For each of 9 films with (100) faces, the workflow calculated the density of states near the Fermi level and work function with LDA, using VASP 6.6.1. The results are collected in the following table. A prior relaxation with r2SCAN provided the crystal structures on which these calculations are based.

```
crystal        crystal structure    film  DOS within 0.2 eV of the Fermi level (states/eV per atom)  work function (eV)
AlCu3(100)                  Pmmn   4.2 Å                                                       0.42                 4.9
ZnAl4Ni(100)                I422   6.0 Å                                                       0.42                 4.5
Nb2Mo3(100)                 C2/m  13.0 Å                                                       0.75                 4.3
SrPd2Ge2(100)             I4/mmm   8.7 Å                                                       0.57                 4.1
CaPd2Ge2(100)             I4/mmm   4.3 Å                                                       0.72                 4.3
Ti5VN6(100)                 C2/m  18.8 Å                                                       0.48                 3.4
Cd2SeS(100)               P4/nmm  10.0 Å                                                       0.08                 4.9
InNiPdSb(100)             Pmn2_1   7.3 Å                                                       0.44                 4.7
NiPdGe2(100)              Pmn2_1   7.0 Å                                                       0.47                 4.8
```

Of the crystals in the table, Nb2Mo3(100) has the highest density of states near the Fermi level, at 0.75 states/eV per atom, and Cd2SeS(100) the lowest density of states near the Fermi level, at 0.08 states/eV per atom. In general, a larger work function goes along with a lower density of states near the Fermi level in these crystals, with some exceptions. The comparison between Nb2Mo3(100) and Ti5VN6(100) departs from this pattern, since Nb2Mo3(100) has the larger work function, 4.3 eV against 3.4 eV, while its density of states near the Fermi level is higher, 0.75 states/eV per atom against 0.48 states/eV per atom. Another case that does not follow the tendency involves NiPdGe2(100) and ZnAl4Ni(100). The work function of NiPdGe2(100) is larger (4.8 eV against 4.5 eV), but its density of states near the Fermi level of 0.47 states/eV per atom is higher than that of ZnAl4Ni(100), which is 0.42 states/eV per atom.